**Table of distance to the site's neighbours and substitution energy for point defects in crystals that contain bismuth**

Each of the 14 point defects in crystals that contain bismuth in the table was calculated with MACE-MPA-0 in MACE, and the columns give the distance to the site's neighbours and substitution energy that came out.

| crystal | crystal structure | defect | mean distance to neighbours (Å) | substitution energy (eV) |
|---|---|---|---|---|
| Li2NbBiO6 | R-3 | Sn-doped, cell of 40 atoms | 2.0874 | −1.412 |
| AlGaBi2 | Cm | Sb-doped, cell of 24 atoms | 2.7086 | −0.384 |
| Bi3SbTe6 | – | Se-doped, sheet, cell of 20 atoms | 3.1698 | −0.230 |
| BiSbS3 | – | Pb-doped, sheet, cell of 20 atoms | 2.9591 | −0.048 |
| InBi2SbTe6 | – | Pb-doped, sheet, cell of 20 atoms | 3.2615 | −0.018 |
| AlAg6Bi | Pmm2 | Zn-doped, cell of 32 atoms | 2.9558 | 0.093 |
| GaPt6Bi | P4/mmm | Zn-doped, cell of 32 atoms | 2.7905 | 0.295 |
| BiSeI | Pnma | Sb-doped, cell of 24 atoms | 2.9647 | 0.310 |
| Cu3BiS3 | P2_12_12_1 | I-doped, cell of 28 atoms | 3.0662 | 0.335 |
| Nb6BiSb | Pm-3 | Sn-doped, cell of 32 atoms | 3.0051 | 0.379 |
| SnBiSbSe4 | – | Ge-doped, sheet, cell of 28 atoms | 2.9080 | 0.389 |
| GaBi | zinc blende | Ge-doped, cell of 32 atoms | 2.7975 | 0.475 |
| Bi3SbSe3 | P2_1/m | As-doped, cell of 28 atoms | 2.9096 | 0.590 |
| Bi2SO2 | I4/mmm | N-doped, cell of 25 atoms | 2.2644 | 4.032 |

Taken side by side, the substitution energy and the distance to the site's neighbours of these crystals scatter without a clear pattern.

Each defect is neutral, and its energy is counted for atoms exchanged with the pure elements.